Calculations with PBEsol in VASP 6.6.1 gave the mean nearest-neighbour distance, minimum optical phonon frequency and density shown here. The set covers 16 crystals that contain phosphorus. Mean atomic mass is a property of the formula, not an output of the calculations.

<table>
<tr><th>crystal</th><th>structure</th><th>mean atomic mass (u)</th><th>mean nearest-neighbour distance (Å)</th><th>min. optical phonon at Γ (cm⁻¹)</th><th>density (g/cm³)</th></tr>
<tr><td>Ca3BiP</td><td>Pm-3m</td><td>72.04</td><td>2.900</td><td>24.6</td><td>3.9</td></tr>
<tr><td>RbCaInP2</td><td>P-4m2</td><td>60.46</td><td>2.855</td><td>47.2</td><td>3.0</td></tr>
<tr><td>Y3GaP4</td><td>Pm-3m</td><td>57.54</td><td>2.772</td><td>−91.5</td><td>4.5</td></tr>
<tr><td>Mg3P2</td><td>Pn-3m</td><td>26.97</td><td>2.590</td><td>−40.6</td><td>2.1</td></tr>
<tr><td>Nb3AsP2</td><td>Cc</td><td>69.26</td><td>2.519</td><td>133.6</td><td>7.2</td></tr>
<tr><td>Al4Sb2AsP</td><td>Pmm2</td><td>57.17</td><td>2.488</td><td>60.0</td><td>3.8</td></tr>
<tr><td>AlTlAsP</td><td>Pmm2</td><td>84.31</td><td>2.466</td><td>58.2</td><td>5.6</td></tr>
<tr><td>Ta2WMoP4</td><td>Pmm2</td><td>95.70</td><td>2.465</td><td>73.9</td><td>10.7</td></tr>
<tr><td>GaIn2As2P</td><td>Cm</td><td>80.03</td><td>2.457</td><td>56.2</td><td>5.3</td></tr>
<tr><td>Al3GaAs2P2</td><td>P-4m2</td><td>45.31</td><td>2.404</td><td>80.7</td><td>3.5</td></tr>
<tr><td>Al5As2P3</td><td>Imm2</td><td>37.77</td><td>2.387</td><td>78.6</td><td>2.9</td></tr>
<tr><td>Cu3P</td><td>P6_3/mmc</td><td>55.40</td><td>2.304</td><td>−37.4</td><td>7.5</td></tr>
<tr><td>Cu3AsP</td><td>P-6m2</td><td>59.31</td><td>2.248</td><td>−117.9</td><td>5.9</td></tr>
<tr><td>P2SeO2</td><td>I4/mmm</td><td>34.58</td><td>2.178</td><td>−396.3</td><td>4.7</td></tr>
<tr><td>LiPN2</td><td>I-42d</td><td>16.48</td><td>1.753</td><td>317.8</td><td>2.9</td></tr>
<tr><td>AlPO4</td><td>P3_121</td><td>20.33</td><td>1.570</td><td>44.1</td><td>2.6</td></tr>
</table>

The minimum optical phonon frequency spans from −396.3 cm⁻¹ for P2SeO2 to 317.8 cm⁻¹ for LiPN2. Sorting by minimum optical phonon frequency does not sort the density in any clear way.

The minus sign on a frequency marks it as imaginary. One imaginary frequency is enough to show that the structure is unstable in this form.